## Films with (11-20) faces: electron affinity, ionisation energy and band gap

For 8 films with (11-20) faces, electron affinity, ionisation energy and band gap were calculated with HSE06@PBE, using GPAW 26.7.0. The results are tabulated below. Geometry came from a prior PBE relaxation.

```
crystal,crystal structure,film,electron affinity (eV),ionisation energy (eV),band gap (eV)
GaAlN2(11-20),R-3m,8.9 Å,4.133,5.6,1.4
Al2InAs3(11-20),P3m1,6.2 Å,4.577,5.6,1.0
Al2InN3(11-20),–,"10 Å, In at the surface",3.865,6.0,2.2
CdTe(11-20),wurtzite,11.7 Å,3.764,5.8,2.0
MgZnO2(11-20),P-6m2,3.5 Å,3.182,6.3,3.1
BaGeF6(11-20),R-3m,3.7 Å,2.470,10.6,8.2
InP(11-20),wurtzite,4.2 Å,3.328,6.0,2.7
CsRbH2(11-20),R-3m,4.4 Å,0.732,3.9,3.2
```

Crystals with a larger band gap mostly have a smaller electron affinity. Compare Al2InN3(11-20) and CdTe(11-20): band gap is 2.2 eV and 2.0 eV, electron affinity is 3.865 eV and 3.764 eV. So Al2InN3(11-20) has the larger band gap but the larger electron affinity.

Band gap ranges from 1.0 eV for Al2InAs3(11-20) to 8.2 eV for BaGeF6(11-20). Averaged over the 3 crystals that contain aluminium, band gap is 1.5 eV. Over the remaining crystals it is 3.8 eV.